Point defects in crystals that contain oxygen: maximum atomic spin moment and defect formation energy

This entry holds the maximum atomic spin moment and defect formation energy of 7 point defects in crystals that contain oxygen, as calculated with LDA in Quantum ESPRESSO.

```
crystal    crystal structure                                                                   defect  max. spin moment of an atom (μB)  defect formation energy (eV)
NaLiNb2O6                 R3                        Na-on-Nb antisite (site 2 of 2), cell of 40 atoms                              0.60                         13.65
MgZnO2                 P-4m2                                             Mg vacancy, cell of 31 atoms                              0.25                          8.82
SiO2                P4_12_12                                             Si vacancy, cell of 23 atoms                              0.73                          7.17
Sr2TiMnO6               I4/m                                O vacancy (site 1 of 2), cell of 39 atoms                              2.64                          4.05
La2O3                   C2/m  La vacancy, −2.4% biaxial strain in the (10-10) plane, cell of 29 atoms                              0.30                          3.54
Mn2MoSnO7                 Cm                                O vacancy (site 1 of 5), cell of 32 atoms                              3.54                          2.99
KLiMnO2                 C2/m                                             Li vacancy, cell of 29 atoms                              3.52                          1.36
```

The largest maximum atomic spin moment in the table belongs to the O vacancy in Mn2MoSnO7 (3.54 μB), the smallest to the Mg vacancy in MgZnO2 (0.25 μB). Broadly, a larger maximum atomic spin moment comes with a lower defect formation energy in this table, although the pattern is not strict. For the Si vacancy in SiO2 and the La vacancy in La2O3 the order is different: the Si vacancy in SiO2 has the larger maximum atomic spin moment (0.73 μB versus 0.30 μB), while its defect formation energy (7.17 eV) is higher than that of the La vacancy in La2O3 (3.54 eV). Among the 3 crystals that contain manganese, the mean maximum atomic spin moment is 3.23 μB, compared with 0.47 μB for the remaining ones. The defects are neutral, and their energies are for atoms exchanged with the pure elements.